**Calculated minimum direct gaps for crystals of space group R-3m that contain nitrogen**

In this experiment 12 crystals of space group R-3m that contain nitrogen were calculated with LDA in CP2K 2026.2, and their minimum direct gaps are set out below. No relaxation was performed at this stage. The structures had already been relaxed with PBE. The mean atomic mass is fixed by the composition and is not an outcome of the calculations.

| crystal | minimum direct gap (eV) | mean atomic mass (u) |
|---|---|---|
| GaInN2 | 0.3 | 53.14 |
| TiSi5N8 | 0.7 | 21.45 |
| Sc8AlGaN10 | 1.0 | 29.82 |
| Sc6InN7 | 1.1 | 34.47 |
| Y2Sc2Al3N7 | 1.2 | 31.91 |
| Sc5In2N7 | 1.4 | 39.46 |
| Sc3AlN4 | 1.4 | 27.23 |
| Ga3NO3 | 1.6 | 38.74 |
| Y3In2N5 | 1.6 | 56.64 |
| SiGe5N8 | 2.0 | 35.95 |
| Si5GeN8 | 2.2 | 23.22 |
| GaAlN2 | 2.3 | 31.18 |

Whether the minimum direct gap is high or low tells little about the mean atomic mass of these crystals. No crystal in the table exceeds GaAlN2 in minimum direct gap (2.3 eV), and none falls below GaInN2 (0.3 eV).